For this entry we calculated the change in volume per atom and maximum atomic spin moment of 14 point defects in crystals that contain oxygen, using HSE06 as implemented in the unnamed code.

```
crystal	crystal structure	defect	change in volume (%)	max. spin moment of an atom (μB)
HfO2	P4_2/nmc	25% Co	-1.670	3.29
HfSiO4	I4_1/amd	12.5% V	-1.498	0.96
In2O3	R-3c	V-doped, cell of 40 atoms	-1.329	1.69
LiTaO3	R3c	Co-doped, cell of 40 atoms	-1.176	2.84
ZrO2	P2_1/c	6.25% Ru	-0.453	1.30
ZnO	zinc blende	Mn-doped, cell of 54 atoms	0.433	4.24
Ni2SiO4	spinel	Fe-doped, cell of 28 atoms	0.872	3.58
ZrSiO4	I4_1/amd	H-doped, cell of 36 atoms	0.927	0.23
V2O5	C2/c	10% N	1.447	0.76
LaVO4	P2_1/c	Ti-doped, cell of 24 atoms	1.591	0.72
SiO2	P4_12_12	6.25% Nb	3.472	0.52
Ca2SnO4	Pbam	P-doped, cell of 28 atoms	5.578	0.53
GeO2	P4_12_12	P-doped, cell of 24 atoms	5.870	0.49
SnO2	P4_2/mnm	As-doped, cell of 24 atoms	7.084	0.46
```

- There is a rough trend in the table: a larger change in volume per atom mostly comes with a smaller maximum atomic spin moment.
- An exception to watch for is Fe-doped Ni2SiO4. Its change in volume per atom of 0.872 % is above the −1.498 % of HfSiO4 with 12.5% V, and still its maximum atomic spin moment (3.58 μB) is larger than that of HfSiO4 with 12.5% V (0.96 μB).
- Another case is P-doped Ca2SnO4 against H-doped ZrSiO4. With 5.578 %, P-doped Ca2SnO4 has a larger change in volume per atom than H-doped ZrSiO4 with 0.927 %, and still the maximum atomic spin moment of P-doped Ca2SnO4, 0.53 μB, is larger than that of H-doped ZrSiO4, 0.23 μB.
- No crystal in the table has a change in volume per atom above that of As-doped SnO2 (7.084 %) or below that of HfO2 with 25% Co (−1.670 %).